# Calculated mean nearest-neighbour distance and Young's modulus of crystals that contain gallium

This table holds the mean nearest-neighbour distance and Young's modulus for 14 crystals that contain gallium. None of it is measured: the numbers were computed with SevenNet-0, using SevenNet.

| crystal | mean nearest-neighbour distance (Å) | Young's modulus (GPa) |
|---|---|---|
| YGa3N4 (Pm-3m) | 2.252 | 262 |
| Al2GaN3 (P3m1) | 1.915 | 249 |
| Al2GaInO6 (Pm) | 1.879 | 112 |
| AlGaInP3 (Imm2) | 2.422 | 79 |
| AlGa7SbP7 (Cm) | 2.388 | 77 |
| AlGa3S6 (Cm) | 2.325 | 68 |
| V3Ga3N8 (P-6) | 1.815 | 64 |
| Gd2GaAu2As (P-6m2) | 2.808 | 54 |
| GaIn4As5 (Imm2) | 2.606 | 49 |
| GaSb (zinc blende) | 2.692 | 43 |
| AlGaCdSe4 (I-4) | 2.471 | 39 |
| Al2GaBSb4 (P3m1) | 2.544 | 39 |
| GaInAg2Se4 (P222_1) | 2.561 | 32 |
| YGaPb (P-62m) | 2.979 | 18 |

The mean nearest-neighbour distance ranges from 1.815 Å for V3Ga3N8 up to 2.979 Å for YGaPb. If you sort by Young's modulus, you will see the mean nearest-neighbour distance fall as the Young's modulus rises for most of the crystals, though not for every one. An exception to watch for is Gd2GaAu2As. Its Young's modulus of 54 GPa is above the 39 GPa of AlGaCdSe4, and still its mean nearest-neighbour distance (2.808 Å) is larger than that of AlGaCdSe4 (2.471 Å).